# Table of elastic constant C11 and Debye temperature for crystals of two elements

The table holds calculated elastic constant C11 and Debye temperature. It covers 14 crystals of two elements. The method is PET-OMat-S, and the program is UPET.

\begin{tabular}{lrrr}
\hline
crystal & structure & C11 (GPa) & elastic Debye temperature (K) \\
\hline
PdRu & P4/mmm & 364.6 & 423.43 \\
FePd3 & P4/mmm & 215.7 & 313.30 \\
Nb3Bi & Pm-3n & 215.6 & 237.48 \\
MnFe2 & P-3m1 & 330.3 & 451.13 \\
Al2Co & antifluorite & 175.2 & 442.30 \\
WP & I4\_1md & 380.4 & 405.04 \\
InBi & zinc blende & 36.1 & 116.11 \\
Mn4C & Pm-3m & 478.2 & 610.83 \\
SiGe4 & R-3m & 130.4 & 367.73 \\
AlCu & NiAs type & 153.7 & 363.22 \\
RbBi2 & cubic Laves & 47.1 & 133.18 \\
Ca2Ge & antifluorite & 73.9 & 298.75 \\
ThCu2 & P6/mmm & 149.0 & 196.27 \\
La3Ni2 & R-3 & 53.2 & 113.46 \\
\hline
\end{tabular}

- The Debye temperature ranges from 113.46 K for La3Ni2 to 610.83 K for Mn4C.
- The elastic constants C11 mostly follow the Debye temperatures. A crystal with a higher Debye temperature usually has a higher elastic constant C11.
- Compare SiGe4 with Nb3Bi. The Debye temperature of SiGe4, 367.73 K, is higher than the 237.48 K of Nb3Bi. The elastic constant C11 of SiGe4, 130.4 GPa, is lower than the 215.6 GPa of Nb3Bi. This goes against the tendency.
- MnFe2 and WP likewise break the pattern. The Debye temperature is higher for MnFe2 (451.13 K) than for WP (405.04 K). The elastic constant C11 of MnFe2 (330.3 GPa) is still lower than that of WP (380.4 GPa).